We start from a table of 12 films that contain silver. For each one it gives the surface energy and mean nearest-neighbour distance, as calculated with PET-MAD-S 1.6 in UPET.

| crystal | crystal structure | film | surface energy (J/m²) | mean nearest-neighbour distance (Å) |
|---|---|---|---|---|
| BeAg2SnS4(100) | I-4 | 14.1 Å | 0.8 | 2.232 |
| Ag2HgSiTe4(100) | I-42m | 9.4 Å | 0.4 | 2.606 |
| LiAg3Cl4(100) | C2/m | 19.1 Å | 0.4 | 2.616 |
| Al4Ag(100) | C2/m | 4.1 Å | 1.0 | 2.709 |
| LaAl3Ag(100) | I4mm | 6.6 Å | 1.2 | 2.711 |
| LiCdAg2(110) | Heusler | 7.0 Å | 0.8 | 2.756 |
| LiAg2Sn(110) | Heusler | 9.3 Å | 0.6 | 2.795 |
| Al3Ag(111) | Cu3Au type | 18.8 Å | 0.9 | 2.817 |
| ZnAg3(111) | Cu3Au type | 6.9 Å | 0.9 | 2.831 |
| AgBr(001) | rock salt | 14.2 Å | 0.2 | 2.832 |
| AgSn2(110) | I4/mmm | 11.4 Å | 0.5 | 2.902 |
| InAg3(111) | Cu3Au type | 7.3 Å | 0.7 | 2.948 |

The surface energy ranges from 0.2 J/m² for AgBr(001) up to 1.2 J/m² for LaAl3Ag(100). If we sort the crystals by surface energy, the mean nearest-neighbour distance goes up and down without a clear pattern. If we separate the 3 crystals that contain aluminium from the rest, the mean surface energy is 1.0 J/m² for the first group and 0.6 J/m² for the second.